In this round I calculated minimum direct gaps for 7 crystals that contain potassium using Elk with WC, and I list the values here. Before these calculations, the structures had been relaxed with r2SCAN. The mean atomic mass column is taken from the formulas and not from any of the runs.

```
crystal         structure  mean atomic mass (u)  minimum direct gap (eV)
K2PdBr4            P4/mmm                    72                      1.2
KNbS3                 R3m                    46                      1.3
KNbSe3                R3m                    74                      0.6
KLi2Sb            Heusler                    44                      1.6
KMgF3    cubic perovskite                    24                      7.5
KNbO3                 R3m                    36                      3.2
KNbO3                P4mm                    36                      2.4
```

Broadly, a crystal with a larger minimum direct gap has a lower mean atomic mass in these results.